The mean nearest-neighbour distance and density of states near the Fermi level of 6 crystals of space group I4/mmm in this table come from r2SCAN+SOC calculations in the unnamed code. Mean atomic mass is fixed by the formula, so it is not a result of these calculations.

```
crystal,mean atomic mass (u),mean nearest-neighbour distance (Å),DOS within 0.2 eV of the Fermi level (states/eV per atom)
Hf2Mo,150.98,2.838,1.3
Nb8Sn,95.77,2.845,1.1
Nb2Mo,93.92,2.777,0.9
YPd2Ge2,89.40,2.615,0.5
V2Mo,65.94,2.623,1.2
Ti2Mo,63.89,2.692,1.5
```

A higher mean atomic mass is mostly found in crystals whose mean nearest-neighbour distance is larger. Ti2Mo does not fit this trend. Its mean nearest-neighbour distance is larger than that of YPd2Ge2 (2.692 Å against 2.615 Å), yet its mean atomic mass is lower (63.89 u against 89.40 u). For Hf2Mo and Nb8Sn the mean nearest-neighbour distance is close, 2.838 Å and 2.845 Å, while the mean atomic mass is clearly apart, 150.98 u and 95.77 u.